# Calculated ionisation energy and band gap of films with (001) faces

Listed here are 10 films with (001) faces with their ionisation energy and band gap. The values come from calculations with PBE, run in CP2K. Relaxed structures served as input, obtained beforehand with PBEsol.

| crystal | crystal structure | film | ionisation energy (eV) | band gap (eV) |
|---|---|---|---|---|
| OsSe2(001) | Pa-3 | 8.9 Å | 4.716 | 0.3 |
| PdPtSe4(001) | P2_1/c | 8.9 Å | 4.770 | 0.3 |
| MnWO4(001) | P2/c | 10.0 Å | 5.336 | 1.1 |
| Si(001) | diamond | 6.8 Å, H-capped | 5.274 | 1.8 |
| AlGaO3(001) | C2/m | 5.6 Å | 6.820 | 2.1 |
| MgTa2O6(001) | P4_2/mnm | 18.4 Å | 7.524 | 2.8 |
| Ti2GeO6(001) | C2 | 5.9 Å | 6.904 | 3.3 |
| HfO2(001) | P2_1/c | 5.2 Å | 7.185 | 4.2 |
| RbLiF2(001) | C2/c | 7.7 Å | 6.007 | 5.2 |
| CaF2(001) | Pnma | 10.4 Å | 7.693 | 6.6 |

The ionisation energy ranges from 4.716 eV for OsSe2(001) to 7.693 eV for CaF2(001). The ionisation energy and the band gap mostly rise together in this table. Compared with RbLiF2(001), MgTa2O6(001) has a higher ionisation energy, 7.524 eV against 6.007 eV. Even so, its band gap of 2.8 eV is smaller than that of RbLiF2(001), 5.2 eV. A mean ionisation energy of 6.754 eV holds for the 5 crystals that contain oxygen. For the remaining crystals it is 5.692 eV.